# Crystals that contain nitrogen and their densities of states near the Fermi level

The table holds calculated densities of states near the Fermi level. It covers 13 crystals that contain nitrogen. The calculations used WC in FLEUR MaX-R8.1. Structures: relaxed first with PBEsol, a separate method. The mass column needs no calculation. The formula fixes it.

<table>
<tr><th>crystal</th><th>structure</th><th>DOS within 0.2 eV of the Fermi level (states/eV per atom)</th><th>mean atomic mass (u)</th></tr>
<tr><td>TiNbCrN3</td><td>P3m1</td><td>0.400</td><td>39</td></tr>
<tr><td>Mn3GaN</td><td>Pm-3m</td><td>0.649</td><td>50</td></tr>
<tr><td>GaCo3N</td><td>Pm-3m</td><td>0.644</td><td>52</td></tr>
<tr><td>ZrN</td><td>rock salt</td><td>0.324</td><td>53</td></tr>
<tr><td>TaCr3CN3</td><td>P3m1</td><td>0.414</td><td>49</td></tr>
<tr><td>ZrTi3N4</td><td>Cmmm</td><td>0.407</td><td>36</td></tr>
<tr><td>AlIn2AsN2</td><td>P3m1</td><td>0.252</td><td>60</td></tr>
<tr><td>La3YN</td><td>Pm-3m</td><td>1.037</td><td>104</td></tr>
<tr><td>Mn2Co2N</td><td>P4/mmm</td><td>1.351</td><td>48</td></tr>
<tr><td>ZrHf4N5</td><td>I4/mmm</td><td>0.305</td><td>88</td></tr>
<tr><td>HfMoN2</td><td>P-3m1</td><td>0.264</td><td>76</td></tr>
<tr><td>Hf2N</td><td>rutile</td><td>0.418</td><td>124</td></tr>
<tr><td>WMoN2</td><td>P6_3/mmc</td><td>0.358</td><td>77</td></tr>
</table>

No consistent relation between the mean atomic mass and the density of states near the Fermi level appears in this set. Of all entries, Mn2Co2N has the highest density of states near the Fermi level: 1.351 states/eV per atom. At the other end is AlIn2AsN2, with 0.252 states/eV per atom.